# The formation energy, density and volume per atom of crystals of space group P-4m2

The formation energy, density and volume per atom of 14 crystals of space group P-4m2 are shown below. They were computed with VASP 6.6.1 at the vdW-DF-cx level. The mean atomic mass is not a calculated result. It follows from the chemical formula.

```
crystal      formation energy (eV/atom)  density (g/cm³)  volume per atom (Å³)  mean atomic mass (u)
Fe2Ni3Pt3                        −0.152            14.28                  12.7                   109
Fe2Ni3Au3                         0.109            13.62                  13.4                   110
Co3Ni3PtW                        −0.047            13.16                  11.5                    91
Co3Ni3CuPt                        0.017            11.31                  11.2                    76
Fe2Co2Ni7Cu                      −0.018             9.15                  10.6                    59
Fe2Co3Ni3                        −0.039             9.08                  10.6                    58
CrFe2Co2Ni7                      −0.024             9.03                  10.6                    58
TiFe2Co2Ni7                      −0.168             8.76                  10.9                    57
Cd2PbP2                           0.143             7.18                  22.9                    99
Zn2PbP2                           0.092             6.84                  19.4                    80
HgPbTe2                          −0.015             6.74                  40.8                   166
HgPbS2                           −0.228             6.48                  30.3                   118
Ge3C                              0.508             5.63                  16.9                    57
Mg2PbP2                          −0.279             4.85                  21.8                    64
```

Most crystals with a larger volume per atom also show a higher mean atomic mass. Ge3C goes against this tendency when set beside Co3Ni3CuPt. Its volume per atom is larger (16.9 Å³ against 11.2 Å³). Its mean atomic mass is lower (57 u against 76 u). Mg2PbP2 and Fe2Ni3Pt3 likewise depart from the pattern. Although Mg2PbP2 has a larger volume per atom (21.8 Å³ versus 12.7 Å³), its mean atomic mass is lower (64 u versus 109 u).